Calculations with LDA in VASP 6.6.1 were carried out for 18 sheets that contain tellurium, and the resulting electron affinity and ionisation energy are collected in the table. Prior to these calculations, the geometries were relaxed using another method, PBE+D3(BJ).

| crystal | form | electron affinity (eV) | ionisation energy (eV) |
|---|---|---|---|
| WMoTe4 | single layer | 3.869 | 5.038 |
| Ga2Te2ICl | 4 layers | 4.434 | 5.805 |
| In4Te2SeS | 2 layers | 4.736 | 5.530 |
| As2Te3 | 3 layers | 4.495 | 4.990 |
| Bi2Sb2Te3Se3 | single layer | 5.055 | 5.416 |
| HfTeS | single layer | 5.484 | 5.514 |
| Bi2TeSe2 | single layer | 5.041 | 6.109 |
| CuTe2Cl | 2 layers | 4.695 | 5.309 |
| BiSb3Te6 | single layer | 4.517 | 5.255 |
| Hf3TeS5 | single layer | 5.257 | 5.952 |
| GaTe | 3 layers | 4.058 | 4.996 |
| ScSbTe3 | 3 layers | 5.158 | 5.380 |
| BiSbTe2Se | single layer | 4.678 | 5.365 |
| Sb2Te3 | 2 layers | 4.371 | 4.848 |
| Bi2Te2S | single layer | 4.714 | 5.597 |
| Bi4Te5Se | single layer | 4.744 | 5.573 |
| Bi4TeSe5 | 2 layers | 5.337 | 5.747 |
| MoTeSe | single layer | 3.924 | 5.243 |

In terms of ionisation energy, Bi2TeSe2 comes out on top with 6.109 eV, and Sb2Te3 at the bottom with 4.848 eV. On the whole, ionisation energy increases along with electron affinity: where the electron affinity is larger, the ionisation energy is usually higher too. A counterexample is given by ScSbTe3 and Ga2Te2ICl. Although ScSbTe3 has the larger electron affinity (5.158 eV against 4.434 eV), a lower ionisation energy is obtained for it (5.380 eV against 5.805 eV).